Results on formation energy, maximum zone-centre phonon frequency without LO shift and mean nearest-neighbour distance for crystals of space group Imm2

Calculations with MACE 0.3.16 at the MACE-MPA-0 level have now been completed for 9 crystals of space group Imm2, and the table gives their formation energy, maximum zone-centre phonon frequency without LO shift and mean nearest-neighbour distance. Mean atomic masses were taken from the formulas, not from the calculations.

```json
[
  {"crystal": "BaMnPbAs", "formation energy (eV/atom)": -0.31, "max. phonon at Γ, no LO shift (cm⁻¹)": 189, "mean nearest-neighbour distance (Å)": 2.94, "mean atomic mass (u)": 118.6},
  {"crystal": "AlGa2Sb3", "formation energy (eV/atom)": -0.17, "max. phonon at Γ, no LO shift (cm⁻¹)": 282, "mean nearest-neighbour distance (Å)": 2.68, "mean atomic mass (u)": 88.6},
  {"crystal": "Na2Sb2SeO3", "formation energy (eV/atom)": -1.21, "max. phonon at Γ, no LO shift (cm⁻¹)": 484, "mean nearest-neighbour distance (Å)": 2.28, "mean atomic mass (u)": 52.1},
  {"crystal": "Mg7Se6S", "formation energy (eV/atom)": -1.28, "max. phonon at Γ, no LO shift (cm⁻¹)": 346, "mean nearest-neighbour distance (Å)": 2.57, "mean atomic mass (u)": 48.3},
  {"crystal": "Al3CoCu3", "formation energy (eV/atom)": -0.20, "max. phonon at Γ, no LO shift (cm⁻¹)": 326, "mean nearest-neighbour distance (Å)": 2.50, "mean atomic mass (u)": 47.2},
  {"crystal": "ZrHfTiO6", "formation energy (eV/atom)": -3.33, "max. phonon at Γ, no LO shift (cm⁻¹)": 644, "mean nearest-neighbour distance (Å)": 2.14, "mean atomic mass (u)": 46.0},
  {"crystal": "HfTi3Si8", "formation energy (eV/atom)": -0.57, "max. phonon at Γ, no LO shift (cm⁻¹)": 413, "mean nearest-neighbour distance (Å)": 2.51, "mean atomic mass (u)": 45.6},
  {"crystal": "TiSi2SnC2", "formation energy (eV/atom)": 0.14, "max. phonon at Γ, no LO shift (cm⁻¹)": 654, "mean nearest-neighbour distance (Å)": 2.04, "mean atomic mass (u)": 41.1},
  {"crystal": "InB2P3", "formation energy (eV/atom)": -0.04, "max. phonon at Γ, no LO shift (cm⁻¹)": 486, "mean nearest-neighbour distance (Å)": 2.09, "mean atomic mass (u)": 38.2}
]
```

For maximum zone-centre phonon frequency without LO shift, the range runs from 189 cm⁻¹ for BaMnPbAs up to 654 cm⁻¹ for TiSi2SnC2. As a rule, a larger mean nearest-neighbour distance goes along with a lower maximum zone-centre phonon frequency without LO shift in this table. The trend does not hold for Mg7Se6S and Al3CoCu3. Although Mg7Se6S has the larger mean nearest-neighbour distance (2.57 Å against 2.50 Å), its maximum zone-centre phonon frequency without LO shift is higher: 346 cm⁻¹ against 326 cm⁻¹. On average, the maximum zone-centre phonon frequency without LO shift comes to 570 cm⁻¹ for the 3 crystals that contain titanium, against 352 cm⁻¹ for the rest.